For 8 crystals that contain zirconium, the densities of states near the Fermi level have been calculated with PBEsol, using FLEUR MaX-R8.1. The results are collected in the table below. The geometries were not relaxed in the present calculations. They had been relaxed earlier with r2SCAN. The mean atomic mass listed in the table is not a result of the calculations but follows directly from the chemical formula.

| crystal | structure | DOS within 0.2 eV of the Fermi level (states/eV per atom) | mean atomic mass (u) |
|---|---|---|---|
| Zr2V3W4Mo | Cmm2 | 0.980 | 116.66 |
| ZrHfC2 | R-3m | 0.151 | 73.43 |
| Zr3HfC3N | R3m | 0.168 | 62.78 |
| ZrTiSi | P-62m | 0.673 | 55.73 |
| ZrTaVSi6 | P2 | 0.270 | 54.63 |
| ZrNb2MoN4 | Cm | 0.306 | 53.63 |
| ZrNi2Si2 | I4/mmm | 0.587 | 52.96 |
| Zr2Ti3N5 | C2/m | 0.412 | 39.61 |

For these crystals, density of states near the Fermi level and mean atomic mass appear to vary independently of each other. The values of density of states near the Fermi level are bounded by those of Zr2V3W4Mo and ZrHfC2, at 0.980 states/eV per atom and 0.151 states/eV per atom respectively.